Listed below are the maximum shift of a host atom, gap between filled and empty levels, defect formation energy and outward shift of the neighbours of 8 point defects in crystals that contain titanium. None of the values is taken from experiment: each was calculated with PBE, with Quantum ESPRESSO 7.5 used for the runs.

| crystal | crystal structure | defect | max. shift of a host atom (Å) | gap between filled and empty levels (eV) | defect formation energy (eV) | mean outward shift of neighbours (Å) |
|---|---|---|---|---|---|---|
| HfTiS4 | – | Hf-on-Ti antisite, sheet, cell of 36 atoms | 0.1 | 0.54 | -0.9 | 0.09 |
| Mg2TiGeO6 | R3 | Mg-on-Ge antisite, cell of 40 atoms | 0.2 | 0.02 | 2.0 | 0.14 |
| ZrTi2Pb3O9 | Pmm2 | O vacancy (site 4 of 6), cell of 29 atoms | 0.2 | 0.64 | 4.9 | 0.12 |
| Zr2HfTiO8 | Pm | Ti-on-Zr antisite (4-fold site), cell of 24 atoms | 0.2 | 2.62 | 1.2 | -0.16 |
| HfTiSi2O8 | I-4m2 | Si vacancy (site 1 of 2), cell of 35 atoms | 0.6 | 0.10 | 13.5 | 0.22 |
| ZrHf2TiO8 | P-42m | Hf vacancy, cell of 23 atoms | 0.3 | 0.00 | 16.2 | 0.26 |
| TiPtGe | half-Heusler | Pt-on-Ti antisite, cell of 24 atoms | 0.0 | 0.00 | 3.8 | 0.05 |
| TiPtSi | I-4m2 | Si vacancy, −0.8% biaxial strain in the (001) plane, cell of 23 atoms | 0.1 | 0.00 | 3.8 | 0.06 |

The outward shift of the neighbours and the maximum shift of a host atom are seen to rise together in most cases, so that crystals with a larger outward shift of the neighbours tend to show a larger maximum shift of a host atom. If the Hf-on-Ti antisite in HfTiS4 is compared with the Ti-on-Zr antisite in Zr2HfTiO8, the tendency is seen to be reversed. The outward shift of the neighbours of the Hf-on-Ti antisite in HfTiS4 (0.09 Å) is larger than that of the Ti-on-Zr antisite in Zr2HfTiO8 (-0.16 Å), whereas its maximum shift of a host atom (0.1 Å) is smaller than that of the Ti-on-Zr antisite in Zr2HfTiO8 (0.2 Å). Of the crystals listed, the Si vacancy in HfTiSi2O8 has the largest maximum shift of a host atom (0.6 Å), while the Pt-on-Ti antisite in TiPtGe has the smallest maximum shift of a host atom (0.0 Å). Averaged over the 5 crystals that contain oxygen, the maximum shift of a host atom comes to 0.3 Å, against 0.1 Å for the crystals that do not. Each defect is neutral, and its energy is calculated for atoms exchanged with the pure elements.